Change in volume per atom, substitution energy and distance to the site's neighbours for lead-doped crystals

The table below lists the change in volume per atom, substitution energy and distance to the site's neighbours of 7 lead-doped crystals. All values were calculated with PBEsol in VASP.

| crystal | crystal structure | defect | change in volume (%) | substitution energy (eV) | mean distance to neighbours (Å) |
|---|---|---|---|---|---|
| GaIn3As4 | R3m | Pb-doped, cell of 32 atoms | 2.499 | 1.023 | 2.7709 |
| Ni3Sn2S2 | R-3m | Pb-doped, cell of 28 atoms | 1.370 | 0.287 | 2.8289 |
| Al3InC3 | P-6m2 | Pb-doped, cell of 28 atoms | 0.407 | 0.589 | 2.1703 |
| TiNbCN | P4/mmm | Pb-doped, cell of 32 atoms | 2.788 | 8.246 | 2.2662 |
| Ba5Ga5Sn | P-6m2 | Pb-doped, cell of 44 atoms | 0.116 | 0.211 | 3.4857 |
| AlGa2In2Sb5 | Imm2 | Pb-doped, cell of 30 atoms | 2.531 | 0.977 | 2.9435 |
| Al3In3AsP5 | P3m1 | Pb-doped, cell of 48 atoms | 0.676 | 1.403 | 2.6880 |

The largest change in volume per atom belongs to Pb-doped TiNbCN (2.788 %), and the smallest to Pb-doped Ba5Ga5Sn (0.116 %). Crystals with a higher substitution energy mostly have a larger change in volume per atom as well. Pb-doped Al3In3AsP5 and Pb-doped AlGa2In2Sb5 go against this. With 1.403 eV, Pb-doped Al3In3AsP5 has the higher substitution energy (for Pb-doped AlGa2In2Sb5 it is 0.977 eV), but the change in volume per atom of Pb-doped Al3In3AsP5, 0.676 %, is smaller than that of Pb-doped AlGa2In2Sb5, 2.531 %.

All defects here are neutral, and their energies are for atoms exchanged with the pure elements.